Computed formation energy and density for a set of crystals that contain selenium

For 8 crystals that contain selenium, the formation energy and density were calculated with LDA, using CP2K 2026.2. The table collects the results.

```
crystal   structure  formation energy (eV/atom)  density (g/cm³)
Hg4TeSe3      P-43m                       -0.18             8.20
ZnSn5Se6       Cmm2                       -0.25             6.22
SnPbSeS        Pmm2                       -0.48             7.12
Cd3SeS2        P3m1                       -0.62             5.23
MgZnSeS        Pmm2                       -1.03             3.77
Na2MgSe2       Ibam                       -1.09             3.10
InSe          P-6m2                       -0.50             5.70
Mg2SeS           Cm                       -1.30             2.75
```

Crystals with a higher density mostly have a higher formation energy as well. SnPbSeS and ZnSn5Se6 go against the tendency. With 7.12 g/cm³ against 6.22 g/cm³, the density of SnPbSeS is higher, while its formation energy, -0.48 eV/atom, is lower than that of ZnSn5Se6, -0.25 eV/atom. The density ranges from 2.75 g/cm³ for Mg2SeS to 8.20 g/cm³ for Hg4TeSe3.